All values in the table were calculated with RPBE in VASP and give the density and volume per atom of 8 elemental crystals.

```
crystal  structure  density (g/cm³)  volume per atom (Å³)
Os           Pm-3m             18.7                 16.91
W            Pm-3n             18.4                 16.61
Au             fcc             17.7                 18.48
In             bcc              6.5                 29.14
Ga           Pm-3n              5.8                 20.10
Y              fcc              4.3                 33.94
Si             P-1              3.1                 14.81
Al        P6_3/mmc              2.7                 16.87
```

- Across the table, the density gives no clear indication of the volume per atom.
- Density is the mean atomic mass divided by the volume per atom. With mass in u and volume in Å³, multiplying by 1.6605 gives g/cm³.
- Among these crystals, Y has the largest volume per atom, at 33.94 Å³, and Si the smallest volume per atom, at 14.81 Å³.